# Computed minimum direct gaps for a set of crystals that contain molybdenum

Values of minimum direct gaps are given for 9 crystals that contain molybdenum. They were obtained from LDA calculations run in Quantum ESPRESSO. The atomic positions and cell shapes come from an earlier relaxation with PBE+D3(BJ). Unlike the other columns, the mean atomic mass requires no calculation beyond the formula.

```
crystal	mean atomic mass (u)	minimum direct gap (eV)
Mo2TeSe2S (P3m1)	85	1.344
W3MoSe5S3 (P3m1)	95	1.287
MoTeSe (R3m)	101	1.275
Mo2Se3S (P3m1)	77	1.210
W3MoSe2S6 (P3m1)	83	1.146
W2Mo2TeSe7 (P3m1)	103	0.995
WMoTeSe3 (P3m1)	107	0.965
MoTeSe (Pmma)	101	0.759
WMoTe2Se2 (P-6m2)	115	0.537
```

The table shows a broad inverse relation between mean atomic mass and minimum direct gap: a higher mean atomic mass usually accompanies a smaller minimum direct gap. Counter to this, Mo2TeSe2S combines a higher mean atomic mass than Mo2Se3S (85 u against 77 u) with a larger minimum direct gap (1.344 eV against 1.210 eV). The tendency also fails for W3MoSe5S3 relative to W3MoSe2S6. With a higher mean atomic mass (95 u against 83 u), W3MoSe5S3 has a minimum direct gap of 1.287 eV, which is larger than the 1.146 eV of W3MoSe2S6. Mo2TeSe2S has the largest minimum direct gap in the table, 1.344 eV. The smallest is that of WMoTe2Se2, 0.537 eV.